Calculated change in volume per atom, distance to the site's neighbours and maximum gap near the Fermi level for point defects in crystals that contain oxygen

Here are 11 point defects in crystals that contain oxygen. For each I give the change in volume per atom, distance to the site's neighbours and maximum gap near the Fermi level as I calculated them at the PBEsol level with VASP.

| crystal | crystal structure | defect | change in volume (%) | mean distance to neighbours (Å) | max. gap near the Fermi level (eV) |
|---|---|---|---|---|---|
| SiO2 | P3_221 | 11.1% Sb | 6.7 | 1.971 | 3.320 |
| YTaO4 | P2_1 | 12.5% F | 3.1 | 2.224 | 3.333 |
| ZrO2 | I4_1/amd | Cl-doped, cell of 30 atoms | 2.5 | 2.521 | 3.760 |
| ZnGeO3 | R-3 | Cd-doped, cell of 40 atoms | 1.9 | 2.140 | 2.206 |
| BaSnO3 | P4/mmm | 25% In, −3% biaxial strain in the (001) plane | 1.5 | 2.096 | 1.948 |
| LiNbO3 | R3c | Hf-doped, cell of 40 atoms | 1.0 | 2.062 | 3.419 |
| HfTi3O8 | Cmmm | 6.25% N | 0.9 | 2.021 | 1.571 |
| ScAl3O6 | R3 | Lu-doped, cell of 40 atoms | 0.9 | 2.200 | 4.982 |
| La2O3 | P-3m1 | F-doped, −1% biaxial strain in the (0001) plane, cell of 30 atoms | 0.1 | 2.784 | 3.549 |
| KAlSiO4 | P31c | 25% Ba | -0.1 | 2.931 | 3.909 |
| ZrTiPb2O6 | I4mm | Sc-doped, cell of 40 atoms | -0.5 | 2.114 | 2.169 |

The spread in maximum gap near the Fermi level is set by Lu-doped ScAl3O6, at 4.982 eV, and HfTi3O8 with 6.25% N, at 1.571 eV. I see a general trend: a larger maximum gap near the Fermi level usually comes with a larger distance to the site's neighbours. I'd point out SiO2 with 11.1% Sb and BaSnO3 with 25% In as a counterexample. SiO2 with 11.1% Sb has a maximum gap near the Fermi level of 3.320 eV and BaSnO3 with 25% In one of 1.948 eV, while their distances to the site's neighbours are 1.971 Å and 2.096 Å, so the distance to the site's neighbours of SiO2 with 11.1% Sb is smaller.